### Table of formation energy, density and volume per atom, crystals that contain oxygen

Calculation setup: SevenNet-l3i5, code SevenNet. The table gives formation energy, density and volume per atom for 9 crystals that contain oxygen. Calculations of this kind don't show whether all of these crystals can be made. Some of them exist only on paper.

| crystal | structure | formation energy (eV/atom) | density (g/cm³) | volume per atom (Å³) |
|---|---|---|---|---|
| Ca3SiO5 | R3m | -3.003 | 3.003 | 14.026 |
| BaHf2PbO6 | I4mm | -2.970 | 8.988 | 14.734 |
| Zr2HfSn3O9 | Cmmm | -2.334 | 6.510 | 14.643 |
| ZrNbPb2O6 | Fm-3m | -2.152 | 8.004 | 14.409 |
| GaInO3 | R-3 | -1.671 | 6.653 | 11.607 |
| TiGe3O6 | P4/mmm | -1.505 | 5.311 | 11.311 |
| TiRu3O8 | P2/m | -1.479 | 6.170 | 10.745 |
| KO3 | I4/mcm | -0.647 | 2.055 | 17.590 |
| MgHg7O8 | Cm | -0.470 | 9.356 | 17.265 |

Volume per atom and formation energy show no clear relation in this table. The formation energy of MgHg7O8 is the highest in the set (-0.470 eV/atom), and that of Ca3SiO5 is the lowest (-3.003 eV/atom).